Below are calculated values of density, static permittivity, mean nearest-neighbour distance and electronic permittivity for 13 crystals that contain cadmium. The calculations used r2SCAN+D4 in the unnamed code.

```json
[
  {"crystal": "Ca2CdO3", "structure": "P-3m1", "density (g/cm³)": 4.979, "static relative permittivity": 14.53, "mean nearest-neighbour distance (Å)": 2.3655, "electronic relative permittivity": 3.99},
  {"crystal": "ZnCdTe2", "structure": "Pmc2_1", "density (g/cm³)": 5.727, "static relative permittivity": 10.22, "mean nearest-neighbour distance (Å)": 2.6853, "electronic relative permittivity": 7.50},
  {"crystal": "MgZnCd2Te4", "structure": "Pm", "density (g/cm³)": 5.232, "static relative permittivity": 9.47, "mean nearest-neighbour distance (Å)": 2.7239, "electronic relative permittivity": 6.75},
  {"crystal": "Cd4SeS3", "structure": "P-43m", "density (g/cm³)": 5.004, "static relative permittivity": 9.22, "mean nearest-neighbour distance (Å)": 2.5532, "electronic relative permittivity": 5.75},
  {"crystal": "CdS", "structure": "zinc blende", "density (g/cm³)": 4.779, "static relative permittivity": 8.93, "mean nearest-neighbour distance (Å)": 2.5356, "electronic relative permittivity": 5.49},
  {"crystal": "ZnCd3S4", "structure": "P-43m", "density (g/cm³)": 4.683, "static relative permittivity": 8.91, "mean nearest-neighbour distance (Å)": 2.4155, "electronic relative permittivity": 5.51},
  {"crystal": "ZnCd2S3", "structure": "Imm2", "density (g/cm³)": 4.647, "static relative permittivity": 8.90, "mean nearest-neighbour distance (Å)": 2.3972, "electronic relative permittivity": 5.50},
  {"crystal": "CdZnS2", "structure": "P-4m2", "density (g/cm³)": 4.552, "static relative permittivity": 8.83, "mean nearest-neighbour distance (Å)": 2.3889, "electronic relative permittivity": 5.50},
  {"crystal": "CdS", "structure": "wurtzite", "density (g/cm³)": 4.777, "static relative permittivity": 8.76, "mean nearest-neighbour distance (Å)": 2.5346, "electronic relative permittivity": 5.39},
  {"crystal": "Zn3CdS4", "structure": "P-43m", "density (g/cm³)": 4.383, "static relative permittivity": 8.65, "mean nearest-neighbour distance (Å)": 2.3597, "electronic relative permittivity": 5.47},
  {"crystal": "MgCdTe2", "structure": "Pmc2_1", "density (g/cm³)": 4.769, "static relative permittivity": 8.58, "mean nearest-neighbour distance (Å)": 2.7960, "electronic relative permittivity": 5.97},
  {"crystal": "MgZnCd2S4", "structure": "Pm", "density (g/cm³)": 4.005, "static relative permittivity": 8.02, "mean nearest-neighbour distance (Å)": 2.4108, "electronic relative permittivity": 4.93},
  {"crystal": "Mg3Zn2CdSe3S3", "structure": "P31m", "density (g/cm³)": 3.833, "static relative permittivity": 7.80, "mean nearest-neighbour distance (Å)": 2.4152, "electronic relative permittivity": 4.93}
]
```

The mean nearest-neighbour distance is largest for MgCdTe2, with 2.7960 Å. It is smallest for Zn3CdS4, with 2.3597 Å. Crystals with a larger mean nearest-neighbour distance mostly have a higher electronic permittivity as well. The tendency has exceptions. CdS (wurtzite) has a larger mean nearest-neighbour distance than ZnCd2S3, at 2.5346 Å against 2.3972 Å. Yet its electronic permittivity is lower, at 5.39 against 5.50. Ca2CdO3 and Zn3CdS4 are close in mean nearest-neighbour distance: 2.3655 Å and 2.3597 Å. In electronic permittivity they are far apart: 3.99 and 5.47.

Some of these crystals exist only on paper. The calculations do not tell which of them can be made.